# Crystals that contain molybdenum: maximum zone-centre phonon frequency without LO shift and shear modulus

The table below lists the maximum zone-centre phonon frequency without LO shift and shear modulus of 9 crystals that contain molybdenum, as calculated with MACE-MPA-0 in MACE.

```
crystal            max. phonon at Γ, no LO shift (cm⁻¹)  shear modulus (GPa)
NbRu4Mo (C2/m)                                      208                   58
W2MoSi5Ge (Cm)                                      387                  182
HfMo2SnO8 (P-4m2)                                   621                   79
ReMo4 (C2/m)                                        219                  113
TiRu2Mo (P4/mmm)                                    267                  105
HfMo2CN2 (P-3m1)                                    475                   97
Al7Ni3WMo (P312)                                    321                   55
W2MoSi4Ge2 (Cm)                                     375                  168
NbW2Mo2 (C2/m)                                      245                  120
```

At the upper end of the range of maximum zone-centre phonon frequencies without LO shift stands HfMo2SnO8 with 621 cm⁻¹, and at the lower end NbRu4Mo with 208 cm⁻¹. No clear relation between the maximum zone-centre phonon frequency without LO shift and the shear modulus appears in this table. Whether each of these crystals can actually be made is not settled by such calculations, and some are known only on paper.